For 9 crystals that contain cadmium, we calculated the band gap, volume per atom and formation energy with PBEsol in VASP, and the results are gathered in the table below.

```
crystal       structure  band gap (eV)  volume per atom (Å³)  formation energy (eV/atom)
CdAg2HgAs2S6         P1          1.232                 21.45                      -0.216
Zn3Cd5Se4S4          Cm          0.684                 24.24                      -0.606
CdSiB4             Pmmm          0.000                  9.99                       0.519
Cd4SO3            P-43m          0.000                 18.11                      -0.875
Zn3Cd2SeS4           Cm          1.295                 21.93                      -0.700
MgCd3O4           P-43m          0.403                 15.07                      -1.426
Mg2ZnCdSe4         R-3m          0.408                 20.37                      -0.825
CdSnBi2           I-42d          0.000                 37.49                       0.113
ScCdSn            P-62m          0.000                 22.44                      -0.356
```

Averaged over the 4 crystals that contain sulfur, the band gap is 0.803 eV, compared with 0.162 eV for the remaining crystals. We find no clear connection between the formation energy and the band gap in these crystals.